**A comparison of band gaps across crystals of space group P3m1**

This section turns to 9 crystals of space group P3m1, whose band gaps were computed with HSE06 as implemented in VASP and are listed in the table that follows. The geometries were not relaxed anew here, but taken from an earlier relaxation with r2SCAN. The mean atomic mass listed in the table is not a result of the calculations but follows directly from the chemical formula.

```
crystal      mean atomic mass (u)  band gap (eV)
Mg3Hg3Te5Se                 116.0          0.959
Mg2Hg4Se3S3                  98.7          0.609
In2SbP                       95.6          0.000
Ca2Mg4Bi3P                   83.5          1.051
Cd6SeS5                      76.1          1.739
AgGaS2                       60.4          1.801
InB2As3                      60.2          0.000
MgSiAs2                      50.6          0.000
Al3GaIn2N6                   38.7          1.897
```

No clear relation between the band gap and the mean atomic mass emerges from these results. Taken as a group, the 3 crystals that contain sulfur show a mean band gap of 1.383 eV, compared with 0.651 eV for the others.